Calculated values of lattice parameter a, formation energy and density for crystals of space group Pmmm that contain molybdenum

The table below lists the lattice parameter a, formation energy and density of 8 crystals of space group Pmmm that contain molybdenum, which I calculated with PBE in SIESTA 5.4.2. I derived the mean atomic mass from the chemical formula, not from the calculations.

<table>
<tr><th>crystal</th><th>a (Å)</th><th>formation energy (eV/atom)</th><th>mean atomic mass (u)</th><th>density (g/cm³)</th></tr>
<tr><td>AlNiCuMo</td><td>3.693</td><td>−0.05</td><td>61</td><td>7.671</td></tr>
<tr><td>AlNi2Cu2IrMo2</td><td>3.684</td><td>0.04</td><td>82</td><td>10.252</td></tr>
<tr><td>Hf2VMoSi4</td><td>3.678</td><td>−0.26</td><td>77</td><td>8.149</td></tr>
<tr><td>NiCuIrMo</td><td>3.674</td><td>0.10</td><td>103</td><td>12.826</td></tr>
<tr><td>CoNiIrMo</td><td>3.668</td><td>−0.07</td><td>101</td><td>13.168</td></tr>
<tr><td>ZrTi2MoSi4</td><td>3.614</td><td>−0.42</td><td>49</td><td>5.260</td></tr>
<tr><td>Ir2WMoO8</td><td>3.051</td><td>−1.39</td><td>66</td><td>9.777</td></tr>
<tr><td>Nb2WMoO8</td><td>2.829</td><td>−2.22</td><td>49</td><td>7.051</td></tr>
</table>

Of the crystals in the table, NiCuIrMo has the highest formation energy (0.10 eV/atom) and Nb2WMoO8 the lowest (−2.22 eV/atom). There is a general tendency for the lattice parameter a to be larger when the formation energy is higher. For NiCuIrMo and AlNiCuMo, the trend is reversed: NiCuIrMo has the higher formation energy of the two (0.10 eV/atom and −0.05 eV/atom), but the lattice parameter a of NiCuIrMo (3.674 Å) is smaller than that of AlNiCuMo (3.693 Å).